Calculated with PBEsol in VASP 6.6.1, the gap between filled and empty levels and defect formation energy of 10 point defects in crystals that contain gallium are collected in the table below.

```
crystal     crystal structure                                             defect  gap between filled and empty levels (eV)  defect formation energy (eV)
AlGaInN3                 Imm2                       In vacancy, cell of 29 atoms                                       0.2                          5.81
NbGaO4                 Pmc2_1                       Ga vacancy, cell of 23 atoms                                       0.9                          5.54
Al3Ga2InN6               P3m1  In-on-Al antisite (site 1 of 3), cell of 36 atoms                                       1.0                          3.09
Ga5Sb2AsP2                 Cm          P vacancy (site 1 of 2), cell of 29 atoms                                       0.0                          2.83
Ga2In3As4P                R3m                  In interstitial, cell of 31 atoms                                       0.0                          2.61
GaIn2P3                  P3m1                   P interstitial, cell of 25 atoms                                       0.0                          2.52
Ga2AsP                    R3m   Ga-on-P antisite (site 2 of 2), cell of 32 atoms                                       0.0                          2.12
GaInAs2                 P-4m2                In-on-Ga antisite, cell of 32 atoms                                       0.0                          0.19
Al3Ga2BN6                P31m                Al-on-Ga antisite, cell of 36 atoms                                       3.5                         -1.66
ScAlGa2N4               P-42m                Al-on-Ga antisite, cell of 32 atoms                                       2.6                         -1.70
```

The gap between filled and empty levels and the defect formation energy vary here without an evident connection.

The energies describe neutral defects, with atoms exchanged with the pure elements.